## Data on films with (001) faces: ionisation energy, electron affinity and surface energy

Each of the 9 films with (001) faces below appears with its ionisation energy, electron affinity and surface energy, computed with PBEsol in GPAW 26.7.0 with local orbitals.

```
crystal,crystal structure,film,ionisation energy (eV),electron affinity (eV),surface energy (J/m²)
SnTe(001),rock salt,12.5 Å,3.96,3.58,0.286
ZrO2(001),P4_2/mnm,6.5 Å,6.54,2.77,1.636
SiO2(001),rutile,8.0 Å,6.64,4.29,2.877
PbSe(001),rock salt,18.5 Å,4.36,3.65,0.313
AgF(001),rock salt,4.9 Å,5.86,5.66,0.416
HfO2(001),P2_1/c,10.4 Å,7.16,3.51,1.893
TiCu4S4(001),I-42m,5.2 Å,4.89,4.18,0.582
PtP2(001),Pa-3,5.7 Å,5.50,4.98,1.502
MgS(001),rock salt,5.2 Å,6.02,2.77,0.575
```

At 2.877 J/m², the surface energy of SiO2(001) is the highest in the table, while SnTe(001) has the lowest, 0.286 J/m². Crystals with a higher ionisation energy mostly have a higher surface energy as well. One case against the tendency: AgF(001), with a higher ionisation energy than TiCu4S4(001) (5.86 eV against 4.89 eV), has a surface energy of 0.416 J/m², which is lower than the 0.582 J/m² of TiCu4S4(001). MgS(001) and PtP2(001) also depart from the tendency. The ionisation energy of MgS(001) is higher (6.02 eV versus 5.50 eV), but its surface energy of 0.575 J/m² is lower than the 1.502 J/m² of PtP2(001). Averaged over the 3 crystals that contain oxygen, the surface energy is 2.135 J/m², compared with 0.612 J/m² for the rest. Although the ionisation energy of ZrO2(001) (6.54 eV) is close to that of SiO2(001) (6.64 eV), their surface energy differs clearly, at 1.636 J/m² and 2.877 J/m².